Using G0W0@PBE within VASP 6.6.1, we calculated the minimum direct gaps of 13 crystals that contain hydrogen. The results are collected in the table. Prior to these calculations, all structures had been relaxed using PBEsol. Values of the mean atomic mass follow from the formula of each crystal and are not calculation results.

| crystal | minimum direct gap (eV) | mean atomic mass (u) |
|---|---|---|
| KPH2SO3 (Cm) | 7.439 | 19.0 |
| Na2HCl (R-3m) | 6.636 | 20.6 |
| K2PtH6 (Fm-3m) | 6.571 | 31.0 |
| Cs2PtH6 (Fm-3m) | 6.138 | 51.9 |
| KPTeH2O3 (Cm) | 5.390 | 31.0 |
| NaHS (P2_1/m) | 5.321 | 18.7 |
| RbNaH2O2 (Pm) | 5.267 | 23.7 |
| LiH (rock salt) | 4.845 | 4.0 |
| LaAlH6 (R-3m) | 4.613 | 21.5 |
| MgAgHBr2 (Pmmm) | 3.813 | 58.6 |
| Li2PtH4 (I4/mmm) | 3.525 | 30.4 |
| CdGeH2O4 (Pm) | 3.221 | 31.4 |
| Li2NiH4 (I4/mmm) | 1.755 | 10.9 |

- The present results reveal no clear association between minimum direct gap and mean atomic mass.
- The mean minimum direct gap is 3.375 eV for the 3 crystals that contain lithium and 5.441 eV for all others.
- Among the crystals considered, KPH2SO3 has the largest minimum direct gap (7.439 eV), while Li2NiH4 has the smallest (1.755 eV).